# The Fermi velocity, maximum atomic spin moment and density of states near the Fermi level of crystals that contain chromium

Calculations with r2SCAN+rVV10 in VASP 6.6.1 yield the Fermi velocity, maximum atomic spin moment and density of states near the Fermi level for 9 crystals that contain chromium. These values make up the table. The calculations start from structures relaxed with another method, PBEsol. Unlike the other columns, the mean atomic mass requires no calculation beyond the formula.

| crystal | mean Fermi velocity (×10⁵ m/s) | max. spin moment of an atom (μB) | mean atomic mass (u) | DOS within 0.2 eV of the Fermi level (states/eV per atom) |
|---|---|---|---|---|
| CrWN2 (P-6m2) | 2.28 | 1.690 | 66.0 | 0.634 |
| CrB2 (P6/mmm) | 3.52 | 2.014 | 24.5 | 0.428 |
| CrMoN2 (P3m1) | 2.54 | 2.031 | 44.0 | 0.498 |
| CrMoC2 (R-3m) | 4.08 | 2.220 | 43.0 | 0.409 |
| TiCrN2 (P4/mmm) | 6.27 | 2.563 | 32.0 | 0.287 |
| CrBe2Co (Heusler) | 4.69 | 2.708 | 32.2 | 0.590 |
| CrSb (NiAs type) | 5.46 | 3.210 | 86.9 | 0.403 |
| CrCuTe2 (P-4m2) | 4.44 | 3.491 | 92.7 | 0.450 |
| Zn2CrAu (P4/mmm) | 6.10 | 3.641 | 94.9 | 0.305 |

Among these crystals, Zn2CrAu reaches the largest maximum atomic spin moment. The crystal with the smallest maximum atomic spin moment is CrWN2. Where the Fermi velocity is higher, the maximum atomic spin moment is usually larger too. One exception is TiCrN2. Its Fermi velocity of 6.27 ×10⁵ m/s exceeds the 4.44 ×10⁵ m/s of CrCuTe2, but its maximum atomic spin moment (2.563 μB) is smaller than that of CrCuTe2 (3.491 μB). For the 3 crystals that contain nitrogen, the mean maximum atomic spin moment is 2.095 μB. It is 2.881 μB for all other crystals.